## Calculated distance to the site's neighbours, substitution energy and change in volume per atom across titanium-doped crystals

Listed below are 17 titanium-doped crystals, each with its distance to the site's neighbours, substitution energy and change in volume per atom as calculated with SevenNet-l3i5 in SevenNet.

```json
[
  {"crystal": "LuVS4", "crystal structure": "I4_1/amd", "defect": "Ti-doped, cell of 36 atoms", "mean distance to neighbours (Å)": 2.2476, "substitution energy (eV)": -1.045, "change in volume (%)": 0.84},
  {"crystal": "GaCuSe2", "crystal structure": "I-42d", "defect": "Ti-doped, cell of 32 atoms", "mean distance to neighbours (Å)": 2.4559, "substitution energy (eV)": -0.619, "change in volume (%)": 0.42},
  {"crystal": "Ga2In2Sb3As", "crystal structure": "Cm", "defect": "Ti-doped, cell of 32 atoms", "mean distance to neighbours (Å)": 2.6591, "substitution energy (eV)": 0.459, "change in volume (%)": 0.36},
  {"crystal": "GaInSbAs", "crystal structure": "P3m1", "defect": "Ti-doped, cell of 36 atoms", "mean distance to neighbours (Å)": 2.6324, "substitution energy (eV)": 0.250, "change in volume (%)": 0.34},
  {"crystal": "AlGaSbAs", "crystal structure": "P3m1", "defect": "Ti-doped, cell of 36 atoms", "mean distance to neighbours (Å)": 2.6019, "substitution energy (eV)": 0.316, "change in volume (%)": 0.06},
  {"crystal": "Ta2NbGe6", "crystal structure": "C222", "defect": "Ti-doped, cell of 36 atoms", "mean distance to neighbours (Å)": 2.8283, "substitution energy (eV)": -0.694, "change in volume (%)": 0.00},
  {"crystal": "TaAl4Ir5", "crystal structure": "P4/mmm", "defect": "Ti-doped, cell of 40 atoms", "mean distance to neighbours (Å)": 2.8338, "substitution energy (eV)": -0.601, "change in volume (%)": -0.23},
  {"crystal": "Fe", "crystal structure": "bcc", "defect": "Ti-doped, cell of 32 atoms", "mean distance to neighbours (Å)": 2.5186, "substitution energy (eV)": -0.879, "change in volume (%)": -0.30},
  {"crystal": "YScInN3", "crystal structure": "I4mm", "defect": "Ti-doped, cell of 30 atoms", "mean distance to neighbours (Å)": 2.2226, "substitution energy (eV)": 0.850, "change in volume (%)": -0.53},
  {"crystal": "TaMoCN", "crystal structure": "P3m1", "defect": "Ti-doped, cell of 32 atoms", "mean distance to neighbours (Å)": 2.2210, "substitution energy (eV)": -1.226, "change in volume (%)": -0.54},
  {"crystal": "NaPt2", "crystal structure": "cubic Laves", "defect": "Ti-doped, cell of 24 atoms", "mean distance to neighbours (Å)": 3.1447, "substitution energy (eV)": -0.854, "change in volume (%)": -0.70},
  {"crystal": "ZrHfN2", "crystal structure": "P-3m1", "defect": "Ti-doped, cell of 32 atoms", "mean distance to neighbours (Å)": 2.2623, "substitution energy (eV)": 0.525, "change in volume (%)": -0.82},
  {"crystal": "AuSn", "crystal structure": "NiAs type", "defect": "Ti-doped, cell of 32 atoms", "mean distance to neighbours (Å)": 2.7826, "substitution energy (eV)": 0.329, "change in volume (%)": -0.94},
  {"crystal": "ScCuSi", "crystal structure": "P-62m", "defect": "Ti-doped, cell of 27 atoms", "mean distance to neighbours (Å)": 2.9646, "substitution energy (eV)": 0.357, "change in volume (%)": -1.31},
  {"crystal": "ZrZnNi4", "crystal structure": "F-43m", "defect": "Ti-doped, cell of 24 atoms", "mean distance to neighbours (Å)": 2.7882, "substitution energy (eV)": 0.408, "change in volume (%)": -1.35},
  {"crystal": "ZrO2", "crystal structure": "I4_1/amd", "defect": "Ti-doped, cell of 30 atoms", "mean distance to neighbours (Å)": 2.0039, "substitution energy (eV)": 1.094, "change in volume (%)": -2.19},
  {"crystal": "Cs2AgBiCl6", "crystal structure": "Fm-3m", "defect": "Ti-doped, cell of 40 atoms", "mean distance to neighbours (Å)": 2.4011, "substitution energy (eV)": -2.406, "change in volume (%)": -2.25}
]
```

Here the substitution energy and the distance to the site's neighbours appear to vary independently of each other. Across the table, the distance to the site's neighbours is largest for Ti-doped NaPt2 (3.1447 Å) and smallest for Ti-doped ZrO2 (2.0039 Å). Among the 3 crystals that contain nitrogen, the mean distance to the site's neighbours is 2.2353 Å, compared with 2.6330 Å for the remaining ones.

Only neutral defects are treated, and their energies are for atoms exchanged with the pure elements.